**Crystals of space group C222: density and volume per atom**

For 8 crystals of space group C222, density and volume per atom were computed with r2SCAN, using VASP 6.6.1, and are collected below.

```
crystal       density (g/cm³)  volume per atom (Å³)
TiSi2O6                 2.363                15.621
Ti2CO6                  2.491                15.091
Y2Sc5AlN8               4.686                11.996
Ti2SiGe                 4.946                16.488
In4Cu2AsPSe4            5.484                25.438
TiTaV2Si8               5.733                13.404
Hf3TiO8                 7.440                13.230
Hf3NbSi8                7.581                15.571
```

No clear relation between volume per atom and density shows up in this table. Mean atomic mass over volume per atom is the density. In units of u and Å³, the conversion to g/cm³ is a factor of 1.6605.